Computed elastic constant C11, volume per atom and formation energy for crystals that contain arsenic

The elastic constant C11, volume per atom and formation energy of 18 crystals that contain arsenic were computed at the SevenNet-0 level with SevenNet 0.13.0. The table below gives the results.

| crystal | structure | C11 (GPa) | volume per atom (Å³) | formation energy (eV/atom) |
|---|---|---|---|---|
| KPbAs | P4_2/mmc | 70 | 35.29 | 0.025 |
| Cd2AsCl | P3m1 | 51 | 31.22 | -0.446 |
| InAs | zinc blende | 59 | 29.66 | -0.227 |
| Al2Ga5Sb4As3 | R3m | 74 | 27.26 | -0.242 |
| In6AsP5 | R3 | 95 | 26.73 | -0.214 |
| GaIn2As2P | P3m1 | 82 | 26.58 | -0.260 |
| CaIn2AsP | P6_3mc | 91 | 26.54 | -0.602 |
| TiGaInAs3 | P3m1 | 64 | 25.60 | -0.301 |
| Al3SbAs2 | P3m1 | 94 | 25.53 | -0.374 |
| CaAgAs | P6_3/mmc | 106 | 22.62 | -0.767 |
| In2BAs2P | I-4m2 | 83 | 22.08 | 0.033 |
| CaAgAs | P-62m | 77 | 21.95 | -0.780 |
| Zn6As3P | R-3m | 85 | 20.51 | -0.032 |
| NbAs | I4_1md | 229 | 17.99 | -0.610 |
| GdMn2AlAs | I4mm | 104 | 16.75 | -0.505 |
| NiGeAs | half-Heusler | 149 | 16.39 | -0.211 |
| Hf2Ru2AsP | P-6 | 259 | 15.86 | -0.977 |
| Ag3AsO3 | R3c | 85 | 14.53 | -0.557 |

The elastic constant C11 was highest for Hf2Ru2AsP, with 259 GPa, and lowest for Cd2AsCl, with 51 GPa. The volume per atom mostly fell as the elastic constant C11 rose across the table. In6AsP5 (elastic constant C11 95 GPa, volume per atom 26.73 Å³) and CaAgAs (P-62m) (elastic constant C11 77 GPa, volume per atom 21.95 Å³) did not fit: the crystal with the higher elastic constant C11 had the larger volume per atom.